**Table of band gaps for crystals of space group P4/mmm that contain aluminium**

Listed here are 9 crystals of space group P4/mmm that contain aluminium with their band gaps. These are calculated values, obtained with HSE06 in VASP, not measurements. All structures were first relaxed with r2SCAN. Only then were the listed properties calculated, with a different method. The mean atomic mass is not a result of the calculations. It follows directly from the chemical formula.

```
crystal     band gap (eV)  mean atomic mass (u)
LaScAl2O6             3.4                 33.38
La2ScAlS6             1.7                 54.21
La2ScAlSe6            1.0                 82.36
TiAl                  0.0                 37.42
Al2SnPbO6             0.0                 47.59
Al2CuRu               0.0                 54.64
La2ScAlO6             4.4                 44.58
Sr2NbAlO6             1.6                 39.11
TiNbAl6               0.0                 37.83
```

The band gap does not follow the mean atomic mass in any clear way across the crystals listed. Averaged over the 4 crystals that contain lanthanum, the band gap is 2.6 eV, compared with 0.3 eV for the rest. The band gap falls at every step along La2ScAlO6 4.4 eV, La2ScAlS6 1.7 eV, La2ScAlSe6 1.0 eV. In this series one element is replaced by the next one down its group, and nothing else changes.